Project table of crystals of space group Fmm2 with shear modulus and lattice parameter a

We ran PET-OMat-S+D3(BJ) calculations in UPET on 7 crystals of space group Fmm2 and collected their shear modulus and lattice parameter a in the table below.

| crystal | shear modulus (GPa) | a (Å) |
|---|---|---|
| Ti4BrN4Cl3 | 35.8 | 6.5414 |
| Zn2Cd2SeS3 | 22.6 | 7.9660 |
| Zn2Cd2Se3S | 20.6 | 8.1652 |
| Mg2Hg2SeS3 | 14.7 | 8.3186 |
| Zn4BeCdHg2Te4Se4 | 19.6 | 8.4779 |
| Cs2MnH3F3 | 5.4 | 8.4909 |
| Mg2Hg2Se3S | 13.8 | 8.5186 |

The shear modulus ranges from 5.4 GPa for Cs2MnH3F3 up to 35.8 GPa for Ti4BrN4Cl3. On the whole, the lattice parameter a goes down as the shear modulus goes up. Expect some exceptions. Take Zn4BeCdHg2Te4Se4 (shear modulus 19.6 GPa, lattice parameter an 8.4779 Å) and Mg2Hg2SeS3 (shear modulus 14.7 GPa, lattice parameter an 8.3186 Å). The first has the higher shear modulus, but its lattice parameter a is larger, which goes against the trend.